Table of films that contain boron with their mean nearest-neighbour distance, surface energy and net spin moment per atom

Below you'll find mean nearest-neighbour distance, surface energy and net spin moment per atom for 10 films that contain boron. These are calculated values (PBE, run in the unnamed code).

| crystal | crystal structure | film | mean nearest-neighbour distance (Å) | surface energy (J/m²) | net moment per atom (μB) |
|---|---|---|---|---|---|
| VFeB2(010) | Amm2 | 4.5 Å | 1.94 | 3.69 | 0.4 |
| Mn2WB4(010) | Immm | 4.6 Å | 1.95 | 3.25 | 0.6 |
| Mn2AlB2(100) | Cmmm | 7.2 Å | 2.01 | 3.13 | 0.6 |
| FeB(010) | Pnma | 8.8 Å | 1.93 | 3.08 | 0.6 |
| TiFeB2(100) | Pmn2_1 | 4.5 Å | 1.96 | 3.05 | 0.3 |
| FeCoB2(010) | P2_1/m | 9.0 Å | 1.93 | 3.03 | 0.3 |
| FeNiB2(100) | I-4m2 | 4.4 Å | 1.92 | 2.82 | 0.4 |
| Fe3CoB2(110) | Fmm2 | 5.4 Å | 2.06 | 2.66 | 1.3 |
| FeCo3B2(110) | Fmm2 | 5.5 Å | 2.04 | 2.59 | 1.0 |
| MnFeB8(110) | P2/m | 5.0 Å | 1.72 | 1.75 | 0.1 |

There is a general tendency for the mean nearest-neighbour distance to be larger where the net spin moment per atom is larger, with some exceptions. One exception is FeB(010) compared with TiFeB2(100): the net spin moment per atom of FeB(010) is larger (0.6 μB against 0.3 μB), but its mean nearest-neighbour distance is smaller, at 1.93 Å against 1.96 Å.